### Calculated minimum optical phonon frequency, maximum zone-centre phonon frequency without LO shift and density for crystals of space group R32

Calculated with PET-OMAD-S in UPET 0.3.1: minimum optical phonon frequency, maximum zone-centre phonon frequency without LO shift and density of 9 crystals of space group R32. No calculation went into the mean atomic mass. It is taken from the formula.

```
crystal,min. optical phonon at Γ (cm⁻¹),"max. phonon at Γ, no LO shift (cm⁻¹)",mean atomic mass (u),density (g/cm³)
Ta3Nb3Pb2,58,210,154.50,13.7
Ni3Se2,161,280,66.80,7.7
Ag3SBr,-45,296,87.11,6.6
Ni3S2,177,362,48.04,6.2
BaZrAl2O6,-249,744,37.85,5.8
SnO2,-34,841,50.24,3.2
GeO2,-63,951,34.88,3.1
CO2,-228,1234,14.67,2.7
SiO2,50,1124,20.03,2.1
```

1234 cm⁻¹ for CO2 is the highest maximum zone-centre phonon frequency without LO shift listed. The lowest is 210 cm⁻¹, for Ta3Nb3Pb2. The table shows a tendency: a higher maximum zone-centre phonon frequency without LO shift goes mostly with a lower density. The tendency does not always hold. For CO2, the maximum zone-centre phonon frequency without LO shift is higher than for SiO2 (1234 cm⁻¹ against 1124 cm⁻¹), and still its density is higher (2.7 g/cm³ against 2.1 g/cm³). Split the table into the 5 crystals that contain oxygen and the rest. The mean maximum zone-centre phonon frequency without LO shift is 979 cm⁻¹ in the first group and 287 cm⁻¹ in the second. Imaginary frequencies appear in the table as negative values. Where one occurs, the structure is not stable as given.